Calculations with PBEsol in VASP gave the mean nearest-neighbour distance and ionisation energy of 9 films that contain aluminium. The table shows the results.

| crystal | crystal structure | film | mean nearest-neighbour distance (Å) | ionisation energy (eV) |
|---|---|---|---|---|
| AlSb(10-10) | wurtzite | 3.8 Å | 2.6297 | 5.2 |
| AlCuTe2(11-20) | P3m1 | 6.4 Å | 2.5646 | 5.2 |
| AlIn2As3(010) | Imm2 | 6.3 Å | 2.5406 | 5.0 |
| AlGaSbAs(11-20) | P3m1 | 8.4 Å | 2.4924 | 5.1 |
| Al2InAs3(11-20) | P3m1 | 8.2 Å | 2.4714 | 5.2 |
| Al2In2AsN3(010) | Cm | 5.3 Å | 1.9888 | 5.1 |
| ScAlN2(010) | Cm | 15.4 Å | 1.9198 | 4.0 |
| AlInCu2O4(010) | C2/m | 7.6 Å | 1.8651 | 4.6 |
| NaLiAl2O4(010) | C2/m | 5.7 Å | 1.8611 | 5.6 |

The smallest mean nearest-neighbour distance belongs to NaLiAl2O4(010) (1.8611 Å). The largest belongs to AlSb(10-10) (2.6297 Å). Knowing the mean nearest-neighbour distance of a crystal here says little about its ionisation energy. AlInCu2O4(010) and NaLiAl2O4(010) have nearly the same mean nearest-neighbour distance, 1.8651 Å and 1.8611 Å. Their ionisation energy differs clearly: 4.6 eV against 5.6 eV.